**Point defects in crystals that contain phosphorus: calculated outward shift of the neighbours, maximum shift of a host atom and maximum gap near the Fermi level**

The table contains 13 point defects in crystals that contain phosphorus. For each crystal it shows the outward shift of the neighbours, maximum shift of a host atom and maximum gap near the Fermi level, calculated with LDA in VASP.

```
crystal     crystal structure                                                              defect  mean outward shift of neighbours (Å)  max. shift of a host atom (Å)  max. gap near the Fermi level (eV)
NaSnP                  P6_3mc                                        Na vacancy, cell of 23 atoms                                 0.033                           0.07                                 0.5
BP                   wurtzite                                         B vacancy, cell of 35 atoms                                −0.003                           0.04                                 0.4
Al2AsP                   P3m1                    P-on-As antisite (site 2 of 3), cell of 48 atoms                                −0.055                           0.06                                 1.1
InP               zinc blende                                  P-on-In antisite, cell of 32 atoms                                −0.113                           0.11                                 0.4
Al3GaAsP3                 R3m                          P vacancy (next to 4 Al), cell of 31 atoms                                −0.147                           0.34                                 0.3
AlGa2P3                  P3m1                                        Al vacancy, cell of 23 atoms                                −0.156                           0.19                                 1.3
Al3As2P                  P3m1                           P vacancy (site 1 of 2), cell of 35 atoms                                −0.189                           0.39                                 0.6
Al5AsP4                   R3m                           P vacancy (site 1 of 4), cell of 29 atoms                                −0.194                           0.37                                 0.7
GaP               zinc blende                                         P vacancy, cell of 31 atoms                                −0.203                           0.20                                 0.8
GaIn2AsP2                P3m1                                        Ga vacancy, cell of 23 atoms                                −0.224                           0.44                                 0.5
In2AsP                   Pmm2  P vacancy, +1% biaxial strain in the (100) plane, cell of 31 atoms                                −0.245                           0.29                                 0.4
AlIn6P7                 I-4m2                          In vacancy (site 2 of 3), cell of 27 atoms                                −0.296                           0.32                                 0.7
Al2In3AsP4                R3m                 In vacancy (next to 1 As and 3 P), cell of 29 atoms                                −0.398                           0.59                                 0.7
```

- Among these crystals, the maximum gap near the Fermi level ranges from 0.3 eV for the P vacancy in Al3GaAsP3 to 1.3 eV for the Al vacancy in AlGa2P3.
- For these crystals, the outward shift of the neighbours and the maximum gap near the Fermi level are not related in any obvious way.
- If we take the 7 crystals that contain aluminium, their average maximum gap near the Fermi level is 0.8 eV. The remaining crystals average 0.5 eV.